I've put the maximum shift of a host atom and maximum gap near the Fermi level of 9 point defects in crystals that contain silver into the table below. The figures come from PBE calculations run in VASP.

| crystal | crystal structure | defect | max. shift of a host atom (Å) | max. gap near the Fermi level (eV) |
|---|---|---|---|---|
| GaAgSbCl | R3m | Ag vacancy, cell of 27 atoms | 0.30 | 0.53 |
| AgCl | rock salt | Ag interstitial, cell of 33 atoms | 0.40 | 0.63 |
| GaInAg2S4 | I-4 | In vacancy, cell of 31 atoms | 0.23 | 0.80 |
| AgGaS2 | I-42d | Ga vacancy, cell of 31 atoms | 0.23 | 1.06 |
| Cs5AgSe3 | P-62m | Se vacancy, cell of 26 atoms | 2.39 | 1.25 |
| TaAgO3 | R-3c | Ag-on-Ta antisite, cell of 30 atoms | 0.76 | 1.57 |
| Al2CuAgO4 | P-6m2 | Ag vacancy, cell of 31 atoms | 0.05 | 1.96 |
| Na2Ag2BrCl3 | Pmm2 | Cl-on-Br antisite, +2.4% biaxial strain in the (001) plane, cell of 32 atoms | 0.10 | 2.16 |
| LiAgCl2 | P3m1 | Cl-on-Li antisite, cell of 36 atoms | 1.09 | 2.22 |

There is no obvious link between the maximum shift of a host atom and the maximum gap near the Fermi level here. The maximum gap near the Fermi level ranges from 0.53 eV for the Ag vacancy in GaAgSbCl up to 2.22 eV for the Cl-on-Li antisite in LiAgCl2.